Survey of distance to the site's neighbours and change in volume per atom across point defects in crystals that contain nitrogen

This section reports calculated distance to the site's neighbours and change in volume per atom for 6 point defects in crystals that contain nitrogen. All values come from vdW-DF3-opt1 calculations carried out in Quantum ESPRESSO.

| crystal | crystal structure | defect | mean distance to neighbours (Å) | change in volume (%) |
|---|---|---|---|---|
| YN | rock salt | Se-doped, cell of 54 atoms | 2.640 | 2.0 |
| Al4Ga2P3N3 | P3m1 | Sn-doped, cell of 48 atoms | 2.434 | 1.4 |
| NbN | NiAs type | As-doped, cell of 36 atoms | 2.399 | 3.7 |
| Ge3N4 | P6_3/m | 16.7% Ag | 2.066 | 0.4 |
| InN | wurtzite | Ru-doped, cell of 48 atoms | 1.955 | −0.4 |
| CaPdBN | P4/nmm | C-doped, cell of 32 atoms | 1.432 | 0.7 |

- At 2.640 Å, the distance to the site's neighbours of Se-doped YN exceeds that of every other entry, and at 1.432 Å, the distance to the site's neighbours of C-doped CaPdBN is below all the rest.
- Taken as a whole, the table suggests that a larger distance to the site's neighbours usually accompanies a larger change in volume per atom.
- An exception is As-doped NbN compared with Se-doped YN: although the change in volume per atom of As-doped NbN is larger (3.7 % against 2.0 %), its distance to the site's neighbours is smaller (2.399 Å against 2.640 Å).